## Crystals that contain nitrogen: calculated density and mean nearest-neighbour distance

The following table contains calculated density and mean nearest-neighbour distance for 10 crystals that contain nitrogen. All calculations used PBE and were run in VASP 6.6.1.

```
crystal    structure  density (g/cm³)  mean nearest-neighbour distance (Å)
Y2Sc4AlN7       Imm2             4.72                               2.2397
Sc3HfN4        Pm-3m             6.67                               2.2566
Y2Sc2InN5        R3m             5.74                               2.3383
ScTiN2        P4/nmm             4.77                               2.1305
HfTiN2         P-3m1             9.52                               2.2159
BaCaZnN2        Cmcm             4.53                               2.1151
Nb2WCN2         P3m1            10.46                               2.2063
Ti2HgN2         P4mm             6.25                               2.1080
Ta2RuN3        P-62m            12.47                               2.0745
ZrMoCN          P3m1             7.58                               2.2343
```

We find no consistent trend linking the mean nearest-neighbour distance to the density among the entries listed. Y2Sc2InN5 shows the largest mean nearest-neighbour distance of all entries, 2.3383 Å. At the other end of the range lies Ta2RuN3, with 2.0745 Å.